# Calculated values of minimum direct gaps for crystals of three elements

The table collects the calculated minimum direct gaps of 10 crystals of three elements, obtained with r2SCAN0 as implemented in VASP 6.6.1. The calculations were carried out on structures that had already been relaxed with PBE. No calculation is required for the mean atomic mass, which is determined by the formula.

| crystal | structure | minimum direct gap (eV) | mean atomic mass (u) |
|---|---|---|---|
| HgPbSe2 | P3m1 | 2.0 | 141 |
| HgZnTe2 | R3m | 1.5 | 130 |
| Cd5Te3Se2 | Cm | 2.1 | 110 |
| ZnCdTe2 | P3m1 | 2.5 | 108 |
| MgHgSe2 | P3m1 | 1.9 | 96 |
| MgZn2Se3 | P3m1 | 3.5 | 65 |
| HfGeO4 | Cmmm | 4.3 | 53 |
| ZnCdO2 | Cm | 2.4 | 52 |
| Na2NiO2 | Cmc2_1 | 5.0 | 27 |
| ScAlN2 | P-3m1 | 3.6 | 25 |

In most cases, the mean atomic mass is lower where the minimum direct gap is larger. Counter to the trend, Cd5Te3Se2 shows a mean atomic mass of 110 u, which is higher than the 96 u found for MgHgSe2, even though Cd5Te3Se2 has the larger minimum direct gap (2.1 eV against 1.9 eV). The 3 crystals that contain mercury have a mean minimum direct gap of 1.8 eV, compared with 3.3 eV for the remaining crystals.